Defect formation energy, gap between filled and empty levels and maximum shift of a host atom in silicon interstitials in crystals that contain silicon

Listed here are 14 silicon interstitials in crystals that contain silicon with their defect formation energy, gap between filled and empty levels and maximum shift of a host atom, as calculated with PBEsol in VASP.

<table>
<tr><th>crystal</th><th>crystal structure</th><th>defect</th><th>defect formation energy (eV)</th><th>gap between filled and empty levels (eV)</th><th>max. shift of a host atom (Å)</th></tr>
<tr><td>MgAg2SiS4</td><td>I-4</td><td>Si interstitial, cell of 33 atoms</td><td>2.46</td><td>1.010</td><td>1.56</td></tr>
<tr><td>SiC</td><td>Cmc2_1</td><td>Si interstitial, +2% biaxial strain in the (11-20) plane, cell of 33 atoms</td><td>8.92</td><td>0.000</td><td>0.20</td></tr>
<tr><td>Mg2SiSnN4</td><td>I-4</td><td>Si interstitial, cell of 33 atoms</td><td>4.41</td><td>0.908</td><td>0.73</td></tr>
<tr><td>BaSi2</td><td>P4_332</td><td>Si interstitial, cell of 25 atoms</td><td>2.38</td><td>0.000</td><td>1.27</td></tr>
<tr><td>Si</td><td>diamond</td><td>Si interstitial, cell of 33 atoms</td><td>3.32</td><td>0.000</td><td>0.12</td></tr>
<tr><td>MgSiAs2</td><td>I-42d</td><td>Si interstitial, cell of 33 atoms</td><td>2.67</td><td>0.717</td><td>0.69</td></tr>
<tr><td>Si4Ge5Sn</td><td>I-4m2</td><td>Si interstitial, cell of 31 atoms</td><td>3.22</td><td>0.000</td><td>0.17</td></tr>
<tr><td>MgSiN2</td><td>Pna2_1</td><td>Si interstitial, cell of 33 atoms</td><td>7.74</td><td>1.421</td><td>0.94</td></tr>
<tr><td>HfZn4SiO8</td><td>I-4</td><td>Si interstitial, cell of 29 atoms</td><td>2.21</td><td>1.486</td><td>1.28</td></tr>
<tr><td>YScSi2O7</td><td>C2</td><td>Si interstitial, cell of 34 atoms</td><td>4.74</td><td>1.430</td><td>1.26</td></tr>
<tr><td>Si5GeN8</td><td>Pm</td><td>Si interstitial, cell of 29 atoms</td><td>5.69</td><td>0.923</td><td>0.27</td></tr>
<tr><td>Si3N4</td><td>P31c</td><td>Si interstitial, cell of 29 atoms</td><td>5.45</td><td>0.746</td><td>0.29</td></tr>
<tr><td>Mg6SiGe2</td><td>Immm</td><td>Si interstitial, cell of 37 atoms</td><td>2.00</td><td>0.000</td><td>0.12</td></tr>
<tr><td>Zr3HfSi4S4</td><td>I4mm</td><td>Si interstitial, cell of 25 atoms</td><td>4.83</td><td>0.000</td><td>0.25</td></tr>
</table>

I see a general tendency for the gap between filled and empty levels to be larger in crystals whose maximum shift of a host atom is larger. The gap between filled and empty levels of the Si interstitial in BaSi2 is smaller than that of the Si interstitial in Si5GeN8 (0.000 eV against 0.923 eV), even though the Si interstitial in BaSi2 has the larger maximum shift of a host atom (1.27 Å against 0.27 Å).

A mean gap between filled and empty levels of 1.000 eV for the 4 crystals that contain nitrogen stands against a mean of 0.464 eV for all others. Compare the Si interstitial in BaSi2 and the Si interstitial in HfZn4SiO8: similar maximum shift of a host atom, 1.27 Å and 1.28 Å, but distinctly different gap between filled and empty levels, 0.000 eV and 1.486 eV. All defects here are neutral. Their energies refer to atoms exchanged with the pure elements.